Calculations with VASP at the r2SCAN level have now been completed for 11 point defects in crystals that contain silicon, and the table gives their maximum atomic spin moment and gap between filled and empty levels. These results rest on structures relaxed earlier with PBEsol.

| crystal | crystal structure | defect | max. spin moment of an atom (μB) | gap between filled and empty levels (eV) |
|---|---|---|---|---|
| ZrSiO4 | Imm2 | 25% Sb, −1.5% biaxial strain in the (110) plane | 0.23 | 1.2 |
| Si2GeSnO8 | C2/m | Si vacancy, cell of 35 atoms | 0.58 | 0.0 |
| SiGe3O8 | C2 | 12.5% Cl | 0.34 | 1.1 |
| Si | diamond | Si vacancy, cell of 31 atoms | 0.14 | 0.0 |
| SiGe5N8 | I-4 | Ge vacancy (site 1 of 2), cell of 27 atoms | 0.56 | 0.5 |
| SiGe5 | C222_1 | Mn-doped, cell of 24 atoms | 3.55 | 0.0 |
| SiO2 | C222_1 | Si vacancy, cell of 35 atoms | 0.76 | 1.2 |
| Y2Si2O7 | C2/m | Sb-doped, cell of 33 atoms | 0.23 | 1.2 |
| SiGeSn2O8 | P2/m | Sn vacancy, cell of 47 atoms | 0.62 | 0.0 |
| Si4SnC5 | Cm | C vacancy (site 1 of 5), cell of 29 atoms | 0.17 | 0.0 |
| Si3N4 | P6_3/m | far pair of C dopants, cell of 28 atoms | 0.39 | 1.0 |

In this table, gap between filled and empty levels and maximum atomic spin moment show no clear relation to each other.